# Films that contain germanium: density of states near the Fermi level and work function

Here we collect 11 films that contain germanium. For each one the table gives the density of states near the Fermi level and work function, calculated with r2SCAN+rVV10 using VASP. Before running these calculations, we relaxed all structures with PBEsol.

| crystal | crystal structure | film | DOS within 0.2 eV of the Fermi level (states/eV per atom) | work function (eV) |
|---|---|---|---|---|
| Ge3C(10-10) | P6_3mc | 15.6 Å | 0.2 | 4.91 |
| WGe2(001) | I4/mmm | 12.3 Å | 0.6 | 4.66 |
| LaAlGe(110) | – | 8 Å, Al at the surface | 0.5 | 3.65 |
| NiPd2IrGe2(001) | P-4m2 | 12.7 Å | 0.4 | 4.78 |
| Pt2SiGe(100) | Pmma | 7.3 Å | 0.2 | 5.07 |
| Pt4Si2GeSn(001) | – | 7 Å, Sn at the surface | 0.3 | 4.78 |
| NbWSi2Ge2(010) | Cm | 6.6 Å | 0.5 | 4.63 |
| TiGe2(001) | Fddd | 6.5 Å | 1.0 | 4.18 |
| ZrTiSi2Ge2(110) | F222 | 6.5 Å | 0.5 | 4.39 |
| NbGe2(0001) | P6_222 | 9.0 Å | 0.8 | 4.29 |
| YCo2Ge2(100) | I4/mmm | 7.8 Å | 0.8 | 4.35 |

On the whole, a larger work function goes with a lower density of states near the Fermi level in this table. Expect some exceptions. Compare YCo2Ge2(100) with LaAlGe(110): YCo2Ge2(100) has a larger work function (4.35 eV versus 3.65 eV), and still its density of states near the Fermi level of 0.8 states/eV per atom is higher than the 0.5 states/eV per atom of LaAlGe(110).